# A computational survey of transverse speed of sound, elastic constant C12, Poisson's ratio and longitudinal speed of sound in crystals of two elements

I calculated the transverse speed of sound, elastic constant C12, Poisson's ratio and longitudinal speed of sound of 14 crystals of two elements with PBE in VASP 6.6.1 and list the results in the table below.

```
crystal   structure  transverse speed of sound (km/s)  C12 (GPa)  Poisson's ratio  longitudinal speed of sound (km/s)
CO2        P4_12_12                             6.541      22.79            0.109                                9.87
Si3C          P-4m2                             5.448      81.12            0.233                                9.23
TiO           Pm-3m                             3.252     168.91            0.389                                7.63
NbP       rock salt                             3.687      55.39            0.285                                6.72
Be5Au         F-43m                             4.105      53.60            0.170                                6.51
Ni3Ge    Cu3Au type                             3.089     146.66            0.302                                5.80
PdS          P4_2/m                             2.228      88.19            0.369                                4.90
CoGe      CsCl type                             2.024     122.54            0.393                                4.82
PrMg3         Fm-3m                             2.802      28.61            0.218                                4.66
Cu5W         P6_322                             2.064     150.26            0.373                                4.59
Pt3Sn    Cu3Au type                             1.853     166.40            0.363                                4.00
Ga2O3         P-3m1                             1.648     187.14            0.372                                3.65
SrTe      rock salt                             2.074      11.00            0.241                                3.55
Ag2O          Pn-3m                             0.483      68.81            0.489                                3.24
```

As a rule, though not without exceptions, the crystals with a higher transverse speed of sound are those whose Poisson's ratio is lower. An exception is found for TiO and Pt3Sn: the transverse speed of sound of TiO is higher (3.252 km/s against 1.853 km/s), yet its Poisson's ratio is higher (0.389 against 0.363). Ag2O shows the highest Poisson's ratio in the table, 0.489, while CO2 shows the lowest, 0.109.